Table of band gaps for crystals that contain hydrogen

The table contains 17 crystals that contain hydrogen together with their band gaps, which were calculated with PBE in FLEUR. For the geometry, structures that had previously been relaxed with r2SCAN were used. The mean atomic mass was not calculated in the runs. It was worked out from the chemical formula.

```
crystal,structure,band gap (eV),mean atomic mass (u)
NaH,rock salt,3.816,12.00
SrHBr,P4/nmm,3.761,56.18
NaLi3H4,Pmmm,3.352,5.98
SrH2,Pnma,3.152,29.88
ZrTeH2O6,R-3,2.859,31.68
K3NaH4,Pmmm,2.854,18.04
BaH2,Pnma,2.840,46.45
CsRbH2,P4/mmm,2.152,55.10
RbNaH2,P4/mmm,2.054,27.62
RbLiH2,P4/mmm,1.909,23.61
BaH2,fluorite,1.383,46.45
V2H,C222,0.000,34.30
ZrHfH4,R-3m,0.000,45.62
CsCdH3,cubic perovskite,0.000,49.67
CdH2,fluorite,0.000,38.14
TiH2,fluorite,0.000,16.63
NaAg3H4,Pmmm,0.000,43.83
```

The mean atomic mass and the band gap did not appear to be related in any clear way. Although the mean atomic mass of SrHBr (56.18 u) was very close to that of CsRbH2 (55.10 u), the band gap was clearly different: 3.761 eV for SrHBr and 2.152 eV for CsRbH2.